Band gap and volume per atom of crystals of space group Pnma

What follows are the calculated band gap and volume per atom of 10 crystals of space group Pnma. The method was PBEsol, and the program was VASP 6.6.1. No calculation was needed for the mean atomic mass. The chemical formula fixes it.

| crystal | band gap (eV) | mean atomic mass (u) | volume per atom (Å³) |
|---|---|---|---|
| SbF3 | 4.82 | 44.7 | 15.245 |
| PbHBrO | 3.00 | 76.0 | 18.475 |
| SbSeI | 1.04 | 109.2 | 33.322 |
| AgAuS | 0.89 | 112.3 | 19.950 |
| FeB2 | 0.44 | 25.8 | 7.045 |
| AlSiP3 | 0.16 | 29.6 | 17.481 |
| ZnBiS | 0.00 | 102.1 | 26.374 |
| HfMoSi | 0.00 | 100.8 | 16.166 |
| CuAsS | 0.00 | 56.8 | 18.932 |
| Ni3B | 0.00 | 46.7 | 9.097 |

At the top of the volume per atom scale sits SbSeI, with 33.322 Å³. At the bottom sits FeB2, with 7.045 Å³. There is a clear tendency here. The mean atomic mass is usually higher when the volume per atom is larger.

The tendency does not hold for AlSiP3 and Ni3B. Of the two, AlSiP3 has the larger volume per atom, at 17.481 Å³ compared with 9.097 Å³. But its mean atomic mass of 29.6 u is lower than the 46.7 u of Ni3B. The tendency also breaks down for CuAsS and HfMoSi. With 18.932 Å³, CuAsS has a larger volume per atom than HfMoSi, which has 16.166 Å³. Even so, the mean atomic mass of CuAsS is lower, at 56.8 u versus 100.8 u.